### Calculated density of states near the Fermi level and mean nearest-neighbour distance for a set of films that contain barium

The following table summarizes calculated density of states near the Fermi level and mean nearest-neighbour distance for 16 films that contain barium. The calculations employed PBEsol as implemented in GPAW 26.7.0.

\begin{tabular}{lrrrr}
\hline
crystal & crystal structure & film & DOS within 0.2 eV of the Fermi level (states/eV per atom) & mean nearest-neighbour distance (Å) \\
\hline
Ba4Ca6N5(11-20) & – & 9 Å, Ba at the surface & 0.358 & 2.351 \\
BaNiS2(001) & P4/nmm & 8.8 Å & 0.463 & 2.488 \\
BaPd2As2(100) & I4/mmm & 4.5 Å & 0.520 & 2.589 \\
BaCa2Si6(11-20) & – & 12 Å, Ba at the surface & 0.256 & 2.594 \\
BaPtSi3(100) & I4mm & 4.4 Å & 0.551 & 2.609 \\
BaPtAs(001) & P2\_13 & 6.7 Å & 0.328 & 2.655 \\
BaGe5(110) & Imma & 6.3 Å & 0.267 & 2.684 \\
BaSi2(11-20) & P6/mmm & 4.1 Å & 0.474 & 2.686 \\
Ba2AuPtAs2(11-20) & P-6m2 & 8.8 Å & 0.589 & 2.718 \\
BaAlSi(11-20) & P-6m2 & 10.7 Å & 0.634 & 2.795 \\
BaZn2Sn2(100) & P4/nmm & 7.1 Å & 0.417 & 2.880 \\
Ba2P(10-11) & R-3m & 7.8 Å & 0.610 & 3.039 \\
BaTl2(10-10) & P6\_3/mmc & 4.5 Å & 1.325 & 3.177 \\
BaPb(001) & Cmcm & 7.2 Å & 0.968 & 3.318 \\
KBaSr2(010) & – & 13 Å, K at the surface & 1.159 & 4.080 \\
Ba4Sr(100) & I4/m & 16.2 Å & 1.288 & 4.143 \\
\hline
\end{tabular}

The density of states near the Fermi level generally follows the mean nearest-neighbour distance, being higher in crystals whose mean nearest-neighbour distance is larger. A counterexample is given by BaGe5(110) and BaNiS2(001). With a mean nearest-neighbour distance of 2.684 Å, BaGe5(110) exceeds BaNiS2(001) (2.488 Å) in this respect, but its density of states near the Fermi level, 0.267 states/eV per atom, is lower than the 0.463 states/eV per atom found for BaNiS2(001). Similarly, BaZn2Sn2(100) and BaPtSi3(100) depart from the trend: although the mean nearest-neighbour distance of BaZn2Sn2(100) is larger (2.880 Å compared with 2.609 Å), its density of states near the Fermi level is lower (0.417 states/eV per atom versus 0.551 states/eV per atom). Among the crystals considered, BaTl2(10-10) has the highest density of states near the Fermi level (1.325 states/eV per atom), while BaCa2Si6(11-20) has the lowest (0.256 states/eV per atom).